Listed: effective electron mass and band gap of 12 crystals that contain zirconium. All values were calculated with MS2 in VASP 6.6.1. Prior to these calculations, all structures had been relaxed with r2SCAN.

```
crystal        structure  electron mass (mₑ)  band gap (eV)
ZrHfO4          P2_12_12                1.38          4.681
Zr3Si3N8            P31c                1.62          2.287
Sr2ZrPbO6          Fm-3m                0.38          3.010
ZrSi4Ge2SnO16         Cm                0.44          3.033
ZrHfSn2O8             Pm                0.46          3.246
ZrSiO4          P2_12_12                0.99          3.406
SrCaZr2O6           Cmmm                0.54          3.589
ZrHfTi2O8             Pm                1.37          3.471
ZrTiO4          P2_12_12                4.30          3.118
ZrHf2GeO8           C2/m                0.62          2.695
LaZrNO2             Pmma                0.51          1.492
BaSrZr2O6         P4/mmm                0.51          3.543
```

Effective electron mass: maximum for ZrTiO4 (4.30 mₑ), minimum for Sr2ZrPbO6 (0.38 mₑ). No tendency linking the band gap to the effective electron mass can be made out from these values.